Screening crystals of space group R-3m that contain mercury by band gaps

The table below lists the band gaps of 6 crystals of space group R-3m that contain mercury, calculated with r2SCAN in GPAW. Before these calculations, all structures were relaxed with a different method, PBEsol. The mean atomic mass is not a calculated result. It follows directly from the chemical formula.

| crystal | mean atomic mass (u) | band gap (eV) |
|---|---|---|
| InHg | 158 | 0.000 |
| HgSnSe2 | 119 | 0.000 |
| Rb4HgP2 | 86 | 1.114 |
| Cs4HgP2 | 113 | 1.121 |
| Na4HgP2 | 51 | 1.232 |
| K4HgP2 | 60 | 1.354 |

Along Na4HgP2 1.232 eV, K4HgP2 1.354 eV, Rb4HgP2 1.114 eV, Cs4HgP2 1.121 eV, where one element moves down its group, the band gap does not change in one direction. There is a general trend for the band gap to fall as the mean atomic mass rises, although it does not hold for every crystal. Compare Cs4HgP2 and Rb4HgP2. The mean atomic mass of Cs4HgP2 (113 u) is higher than that of Rb4HgP2 (86 u), but the band gap of Cs4HgP2 (1.121 eV) is larger than that of Rb4HgP2 (1.114 eV).